The bulk modulus and lattice parameter a of 10 crystals of space group F-43m that contain oxygen were calculated with PET-OMat-S by means of UPET. The values are reported in the table below.

```
crystal,bulk modulus (GPa),a (Å)
BeMoO4,78.2,7.830
TiGeO4,97.5,8.220
NaLiZr4O8,99.5,9.180
SnSiO4,105.9,8.173
TiSiO4,111.9,7.955
ZnIn4NiO8,134.9,9.051
SrNiWPbO6,138.5,8.031
AlGaFe4O8,143.7,8.396
MgCdCo4O8,184.9,8.303
MgCo4NiO8,192.4,8.136
```

The values of the bulk modulus are scattered without apparent order when they are set against the lattice parameter a.